Computed Fermi velocities for crystals that contain tungsten

We calculated the Fermi velocities of 16 crystals that contain tungsten. The method was LDA. The calculations ran in VASP. The atomic positions and cells had already been relaxed with PBEsol. The mean atomic mass was not calculated. It is taken from the formula.

\begin{tabular}{lrrr}
\hline
crystal & structure & mean Fermi velocity (×10⁵ m/s) & mean atomic mass (u) \\
\hline
WMo2 & I4/mmm & 7.3 & 125 \\
TiWN2 & R-3m & 6.0 & 65 \\
WMo3 & Immm & 7.3 & 118 \\
WMo2 & Fmmm & 7.4 & 125 \\
TaW2 & Fmmm & 8.2 & 183 \\
WN & WC type & 7.4 & 99 \\
TaWMo & Fmm2 & 7.9 & 154 \\
WGe2 & I4/mmm & 4.6 & 110 \\
CrWN2 & R-3m & 3.6 & 66 \\
HfWN2 & P-6m2 & 2.8 & 98 \\
TaWMo & I4mm & 8.2 & 154 \\
TiWC & P3m1 & 2.2 & 81 \\
TiW & P2\_1/m & 3.4 & 116 \\
CrWN2 & P-6m2 & 3.5 & 66 \\
TaWN2 & P-6m2 & 5.8 & 98 \\
ZrWN2 & R-3m & 6.2 & 76 \\
\hline
\end{tabular}

Compare WMo3 with TiW. The mean atomic mass is almost equal, 118 u against 116 u. The Fermi velocity is not, 7.3 ×10⁵ m/s against 3.4 ×10⁵ m/s. Crystals with a higher mean atomic mass mostly have a higher Fermi velocity as well. The tendency does not hold for TiW and ZrWN2. The mean atomic mass of TiW is 116 u, that of ZrWN2 is 76 u. The Fermi velocity of TiW is 3.4 ×10⁵ m/s, that of ZrWN2 is 6.2 ×10⁵ m/s, so it is lower for TiW. Averaged over the 5 crystals that contain molybdenum, the Fermi velocity is 7.6 ×10⁵ m/s. Averaged over the others, it is 4.9 ×10⁵ m/s.